# Crystals of space group P-3m1 compared by elastic constant C12 and mean nearest-neighbour distance

The table lists the elastic constant C12 and mean nearest-neighbour distance of 19 crystals of space group P-3m1, all calculated with PET-OMat-S in UPET.

| crystal | C12 (GPa) | mean nearest-neighbour distance (Å) |
|---|---|---|
| Hf4NbCrN6 | 152.78 | 2.2040 |
| Hf3TiNb2N6 | 172.36 | 2.2220 |
| GaAuS2 | 98.94 | 2.5874 |
| TaMoC2 | 119.69 | 2.2328 |
| LiCrTe2 | 21.96 | 2.8103 |
| WMoN2 | 225.72 | 2.1877 |
| HfWN2 | 166.10 | 2.2314 |
| Hf4Mo2BN | 295.18 | 2.4569 |
| Hf2InS3 | 37.59 | 2.7292 |
| YAl2SiGe | 43.28 | 2.6070 |
| BaSrPt2AsP | 84.79 | 2.7587 |
| LiMg2 | 21.74 | 3.0798 |
| ScIn2N3 | 107.58 | 2.3091 |
| Co3Ni2Ir | 157.38 | 2.4991 |
| Co2IrSi6 | 83.62 | 2.3210 |
| LiAgSi2B2 | 119.70 | 2.2548 |
| In3Ag2Au3Pd4 | 98.31 | 2.7948 |
| Hf2TiCN2 | 137.13 | 2.2332 |
| Ti2CrN3 | 149.74 | 2.0963 |

In most pairs of crystals, the one with the higher elastic constant C12 has the smaller mean nearest-neighbour distance. An exception appears between Hf4Mo2BN (elastic constant C12 295.18 GPa, mean nearest-neighbour distance 2.4569 Å) and Ti2CrN3 (elastic constant C12 149.74 GPa, mean nearest-neighbour distance 2.0963 Å). The elastic constant C12 is higher for Hf4Mo2BN, but its mean nearest-neighbour distance is larger.

Calculations of this kind do not show whether all of these crystals can be made. Some exist only on paper.